We calculated the net spin moments per atom of 9 crystals of space group F-43m with r2SCAN, using VASP. The results are listed below. Structure relaxation was done separately, with PBEsol, before these runs. Unlike the other columns, the mean atomic mass is fixed by the formula alone.

```
crystal     mean atomic mass (u)  net moment per atom (μB)
SrTiCuH6                      23                     0.110
CaMgCr4O8                     29                     0.857
V4GaS8                        41                     0.385
FeCuRh4S8                     56                     0.358
MnFeRhSi                      60                     1.008
ZnCr4CuSe8                    69                     0.797
AlCo4W                        74                     0.837
YHfFe4                        82                     1.136
LaGdPd4                      120                     1.186
```

The net spin moment per atom and the mean atomic mass tend to rise together: a larger net spin moment per atom usually comes with a higher mean atomic mass. The tendency does not hold for CaMgCr4O8 and FeCuRh4S8. Although CaMgCr4O8 has a larger net spin moment per atom (0.857 μB against 0.358 μB), its mean atomic mass of 29 u is lower than the 56 u of FeCuRh4S8. LaGdPd4 has the largest net spin moment per atom in the table, 1.186 μB, and SrTiCuH6 has the smallest net spin moment per atom, 0.110 μB.